**Computed band gaps of crystals that contain sulfur**

The values of band gaps in the table come from r2SCAN calculations in VASP 6.6.1 on 9 crystals that contain sulfur. Before these calculations, we relax the crystal structures with PBEsol. The formula alone fixes the mean atomic mass, so the calculations do not affect it.

| crystal | mean atomic mass (u) | band gap (eV) |
|---|---|---|
| FeNi4CuS8 (F-43m) | 43.6 | 0.00 |
| Fe2Te3S (Pm) | 87.8 | 0.26 |
| ZrHfS4 (P-4m2) | 66.3 | 1.12 |
| Cd3HgS4 (Cmmm) | 83.3 | 0.37 |
| Cd4TeSeS2 (Pm) | 90.0 | 0.69 |
| ZnHgS2 (P3m1) | 82.5 | 0.88 |
| Ba2CeWS6 (P4/mmm) | 79.1 | 0.00 |
| Y8BiSb3S6 (P-6m2) | 82.1 | 0.00 |
| HgSO4 (F-43m) | 49.4 | 2.31 |

The mean band gap reaches 1.19 eV among the 3 crystals that contain mercury and 0.35 eV among the rest. Across the table, the mean atomic mass gives no clear guide to the band gap.